Calculations with G0W0@PBE in VASP gave the band gaps of 10 crystals that contain beryllium, which are listed here. The calculations used structures previously relaxed with PBE. No calculation is involved in the mean atomic mass, which is determined by the formula.

```
crystal       structure  band gap (eV)  mean atomic mass (u)
BeCdHgTe3          P3m1          0.857                117.47
BeTe           wurtzite          3.068                 68.31
BeTe        zinc blende          2.865                 68.31
Be2SiGeAs4          I-4          1.145                 52.30
BeSe           P4_2/mnm          4.051                 43.99
Sc3BePS4          P-43m          2.291                 33.68
Sc2BeP2S          P-6m2          1.337                 32.16
BePdF6              R-3          3.693                 28.68
BeO         zinc blende          9.361                 12.51
BeO            wurtzite         10.149                 12.51
```

- Crystals with a higher mean atomic mass tend to have a smaller band gap.
- The tendency does not hold for BeTe (wurtzite) and Sc2BeP2S. Although BeTe (wurtzite) has the higher mean atomic mass, 68.31 u compared with 32.16 u, its band gap of 3.068 eV is larger than the 1.337 eV of Sc2BeP2S.
- Of the crystals listed, BeO (wurtzite) has the largest band gap (10.149 eV) and BeCdHgTe3 the smallest band gap (0.857 eV).